**Maximum zone-centre phonon frequency without LO shift, lattice parameter a and shear modulus of crystals of the CsCl type, computed values**

The maximum zone-centre phonon frequency without LO shift, lattice parameter a and shear modulus of the 11 crystals of the CsCl type in the following table are calculated values, obtained with PET-OMat-S as implemented in UPET.

```
crystal  max. phonon at Γ, no LO shift (cm⁻¹)  a (Å)  shear modulus (GPa)
TiOs                                      220   3.10               132.68
BeNi                                      487   2.60                87.06
ZrZn                                      172   3.34                38.39
TiCu                                      205   3.08                36.82
MnAu                                      158   3.21                27.62
ZrCu                                      156   3.26                23.69
CoGe                                      169   2.93                20.29
LaZn                                      113   3.76                17.70
LaIn                                       94   3.96                14.76
CaTl                                      118   3.91                10.34
LaCd                                       97   3.94                 9.96
```

The shear modulus ranges from 9.96 GPa for LaCd up to 132.68 GPa for TiOs. There is a general tendency for the shear modulus to be higher in crystals whose maximum zone-centre phonon frequency without LO shift is higher. This is not without exceptions. BeNi, whose maximum zone-centre phonon frequency without LO shift of 487 cm⁻¹ is higher than that of TiOs (220 cm⁻¹), has a shear modulus of 87.06 GPa, which is lower than the 132.68 GPa of TiOs. Among the 3 crystals that contain lanthanum, the shear modulus averages 14.14 GPa, whereas the others give a mean of 47.11 GPa.